## Results for point defects in crystals that contain nitrogen: maximum atomic spin moment and gap between filled and empty levels

The values below were calculated, not measured. They cover maximum atomic spin moment and gap between filled and empty levels for 6 point defects in crystals that contain nitrogen and were obtained with PW91 in GPAW. The crystal structures had been relaxed with PBEsol beforehand.

| crystal | crystal structure | defect | max. spin moment of an atom (μB) | gap between filled and empty levels (eV) |
|---|---|---|---|---|
| LiNO3 | R-3c | Co-doped, cell of 40 atoms | 1.91 | 0.653 |
| Ga2InN3 | I-4m2 | In vacancy, cell of 29 atoms | 0.22 | 0.118 |
| Si2GeN4 | Pm | 6.25% C | 0.23 | 0.411 |
| GaAlN2 | P3m1 | Al vacancy (site 2 of 2), cell of 31 atoms | 0.25 | 0.063 |
| GaInN2 | R3m | Ga vacancy, cell of 27 atoms | 0.22 | 0.047 |
| AlB5N6 | R3 | B vacancy (site 1 of 3), cell of 47 atoms | 0.14 | 0.000 |

The gap between filled and empty levels ranged from 0.000 eV for the B vacancy in AlB5N6 to 0.653 eV for Co-doped LiNO3. A tendency showed between maximum atomic spin moment and gap between filled and empty levels: the two mostly rose together. The Al vacancy in GaAlN2 and the In vacancy in Ga2InN3 did not fit the tendency. The Al vacancy in GaAlN2 had the larger maximum atomic spin moment, 0.25 μB against 0.22 μB, and still the smaller gap between filled and empty levels, 0.063 eV against 0.118 eV.